Here are 10 crystals of space group R3m, each with its mean nearest-neighbour distance and maximum atomic spin moment as calculated by PBE. The calculations were run in VASP.

| crystal | mean nearest-neighbour distance (Å) | max. spin moment of an atom (μB) |
|---|---|---|
| TiV3O6 | 1.77 | 0.464 |
| LuFeNiO4 | 1.97 | 2.765 |
| CrInFeO4 | 2.01 | 3.712 |
| MgCr4S8 | 2.38 | 2.799 |
| CrCuAsBr | 2.41 | 3.060 |
| CoNi2Cu2 | 2.49 | 1.655 |
| NaCrSeS | 2.58 | 2.969 |
| GdY2Fe9 | 2.58 | 6.590 |
| Mn2ZnCdTe4 | 2.73 | 4.296 |
| MnHgTe2 | 2.77 | 4.282 |

As a rule of thumb, the mean nearest-neighbour distance follows the maximum atomic spin moment here. A crystal whose maximum atomic spin moment is larger mostly has a mean nearest-neighbour distance that is larger. One exception is CrInFeO4. Its maximum atomic spin moment of 3.712 μB is larger than the 1.655 μB of CoNi2Cu2, but its mean nearest-neighbour distance, at 2.01 Å, is smaller than that of CoNi2Cu2, at 2.49 Å. Likewise, when GdY2Fe9 is compared with MnHgTe2, the maximum atomic spin moment is larger for GdY2Fe9 (6.590 μB, against 4.282 μB for MnHgTe2), but the mean nearest-neighbour distance of GdY2Fe9 is smaller than that of MnHgTe2, with 2.58 Å against 2.77 Å. Compare LuFeNiO4 and MgCr4S8. Their maximum atomic spin moment hardly differs, at 2.765 μB and 2.799 μB, while their mean nearest-neighbour distance is clearly apart, at 1.97 Å and 2.38 Å. Calculations of this kind do not show whether all of these crystals can actually be made, and some of them exist only on paper.